**Energy above the bulk and effective electron mass computed for single layers**

SIESTA 5.4.2 was used to calculate energy above the bulk and effective electron mass at the LDA level for 12 single layers, and the table reports the values obtained.

```
crystal     energy above the bulk (J/m²)  electron mass (mₑ)
PtS2                                0.50                0.37
HfPtSe3S                            0.35                0.41
CdSn3O4                             0.56                2.40
SiS2                                0.24                0.25
GeSn2Se3S3                          0.31                0.31
ScNbBr2N2                           0.27                0.16
TiSn2S6                             0.30                0.63
ZrS2                                0.30                0.43
GaInSe2                             0.23                0.15
WTe2                                0.37                0.33
MoTe4Br                             0.27                0.33
BiTeCl                              0.27                0.14
```

Crystals with a higher energy above the bulk mostly have a larger effective electron mass as well. Compare WTe2 (energy above the bulk 0.37 J/m², effective electron mass 0.33 mₑ) with TiSn2S6 (energy above the bulk 0.30 J/m², effective electron mass 0.63 mₑ). Here the crystal with the higher energy above the bulk has the smaller effective electron mass. The comparison of PtS2 with ZrS2 gives a further deviation. Although the energy above the bulk of PtS2 is higher (0.50 J/m² against 0.30 J/m²), the effective electron mass of PtS2 is smaller (0.37 mₑ against 0.43 mₑ). Of all entries, CdSn3O4 has the highest energy above the bulk, 0.56 J/m², and GaInSe2 the lowest, 0.23 J/m².